## Calculated lattice parameter a and density of crystals of the CsCl type

I ran WC calculations in GPAW for 8 crystals of the CsCl type, and the table below gives the lattice parameter a and density that came out of them. I included the mean atomic mass, though it comes from the formula alone and not from the calculations.

```
crystal	a (Å)	density (g/cm³)	mean atomic mass (u)
HfRu	3.217	13.95	140
CoW	2.973	15.34	121
ZrRu	3.236	9.43	96
SrSe	3.760	5.21	83
LaMg	3.910	4.53	82
SiSn	3.461	5.88	73
FeNi	2.819	8.49	57
MgSc	3.560	2.55	35
```

The lattice parameter a and the density broadly run against each other here, so that a larger lattice parameter a usually comes with a lower density. An example that does not follow the pattern is HfRu, whose lattice parameter a of 3.217 Å exceeds the 2.819 Å of FeNi, while the density of HfRu (13.95 g/cm³) is higher than that of FeNi (8.49 g/cm³). The largest lattice parameter a belongs to LaMg and the smallest lattice parameter a belongs to FeNi, with values of 3.910 Å and 2.819 Å.